# Density, mean nearest-neighbour distance and basal-plane Drude plasma energy of crystals of space group R-3m

Calculated values of the density, mean nearest-neighbour distance and basal-plane Drude plasma energy follow for 13 crystals of space group R-3m. The method is PBE, and the program is VASP.

```
crystal,density (g/cm³),mean nearest-neighbour distance (Å),basal-plane Drude plasma energy (eV)
TaNbC2,10.992,2.24,7.329
LiTiS2,3.091,2.50,4.264
Al3Ni,3.982,2.55,6.548
Al4Co,3.740,2.60,7.005
ZrTaSi2,7.457,2.61,4.359
HfTiGe2,8.220,2.63,2.267
CoMo,9.647,2.65,7.727
RhRu3,12.154,2.68,9.352
RhMo,11.109,2.75,8.626
IrMo,15.887,2.76,8.623
TiAl4,3.098,2.80,6.863
Li3In2,4.330,2.85,5.715
Li,0.568,3.06,6.428
```

The density and the basal-plane Drude plasma energy tend to rise together. HfTiGe2 and TiAl4 run against this tendency. HfTiGe2 has the higher density, 8.220 g/cm³ against 3.098 g/cm³, but its basal-plane Drude plasma energy, 2.267 eV, is lower than the 6.863 eV of TiAl4. Averaged over the 3 crystals that contain titanium, the basal-plane Drude plasma energy is 4.465 eV. Averaged over the others, it is 7.171 eV.